Data set on sheets that contain tin: density of states near the Fermi level, band gap, layer spacing and energy above the bulk

This section reports the density of states near the Fermi level, band gap, layer spacing and energy above the bulk of 11 sheets that contain tin. The values were calculated with SIESTA, using LDA.

<table>
<tr><th>crystal</th><th>form</th><th>DOS within 0.2 eV of the Fermi level (states/eV per atom)</th><th>band gap (eV)</th><th>layer spacing (Å)</th><th>energy above the bulk (J/m²)</th></tr>
<tr><td>TiSnSe3S</td><td>3 layers</td><td>0.3</td><td>0.00</td><td>5.8758</td><td>0.27</td></tr>
<tr><td>ZrSnSe2S2</td><td>2 layers</td><td>0.2</td><td>0.00</td><td>5.9487</td><td>0.21</td></tr>
<tr><td>SnO</td><td>5 layers</td><td>0.0</td><td>0.00</td><td>4.6727</td><td>0.58</td></tr>
<tr><td>TiSnSe2S2</td><td>2 layers</td><td>0.3</td><td>0.00</td><td>5.7767</td><td>0.34</td></tr>
<tr><td>Sn2TeSeS2</td><td>2 layers</td><td>0.1</td><td>0.00</td><td>5.8710</td><td>0.31</td></tr>
<tr><td>TiSnSe4</td><td>4 layers</td><td>0.3</td><td>0.00</td><td>5.8435</td><td>0.28</td></tr>
<tr><td>HfSnSe2S2</td><td>2 layers</td><td>0.2</td><td>0.00</td><td>5.8788</td><td>0.26</td></tr>
<tr><td>CuSn3O4</td><td>2 layers</td><td>0.2</td><td>0.00</td><td>4.6043</td><td>0.43</td></tr>
<tr><td>Hf3SnSe8</td><td>2 layers</td><td>0.2</td><td>0.00</td><td>5.9932</td><td>0.30</td></tr>
<tr><td>TaSnSe4</td><td>3 layers</td><td>0.4</td><td>0.00</td><td>5.8066</td><td>0.36</td></tr>
<tr><td>TaSnS4</td><td>2 layers</td><td>0.4</td><td>0.00</td><td>5.4711</td><td>0.33</td></tr>
</table>

The layer spacings range from 4.6043 Å for CuSn3O4 to 5.9932 Å for Hf3SnSe8. An inverse relation between energy above the bulk and layer spacing is observed: a higher energy above the bulk mostly goes with a smaller layer spacing.

Compare Hf3SnSe8 and TiSnSe3S: the energy above the bulk is higher for Hf3SnSe8 (0.30 J/m² against 0.27 J/m²), whereas the layer spacing of Hf3SnSe8 is larger (5.9932 Å against 5.8758 Å). This does not follow the tendency. A mean layer spacing of 5.8743 Å is obtained for the 8 crystals that contain selenium, compared with 4.9160 Å for the others.